Below are the density, density of states near the Fermi level and lattice parameter c of 6 crystals of space group R-3m that contain tellurium. The values come from PBE+D3(BJ) calculations done in GPAW, not from measurement.

\begin{tabular}{lrrr}
\hline
crystal & density (g/cm³) & DOS within 0.2 eV of the Fermi level (states/eV per atom) & c (Å) \\
\hline
PtTe & 12.08 & 0.48 & 19.57 \\
TaTe2 & 9.41 & 0.64 & 20.50 \\
Ga2Te2Se & 6.51 & 0.39 & 26.66 \\
Ga2Te3 & 6.75 & 0.33 & 26.99 \\
In2Te3 & 6.85 & 0.27 & 28.19 \\
In2Te2S & 6.34 & 0.36 & 28.40 \\
\hline
\end{tabular}

The lattice parameter c ranges from 19.57 Å for PtTe to 28.40 Å for In2Te2S. As a rule, the lattice parameter c tends to be smaller where the density of states near the Fermi level is higher. Against the tendency, the lattice parameter c of TaTe2 is larger than that of PtTe (20.50 Å against 19.57 Å), even though TaTe2 has the higher density of states near the Fermi level (0.64 states/eV per atom against 0.48 states/eV per atom).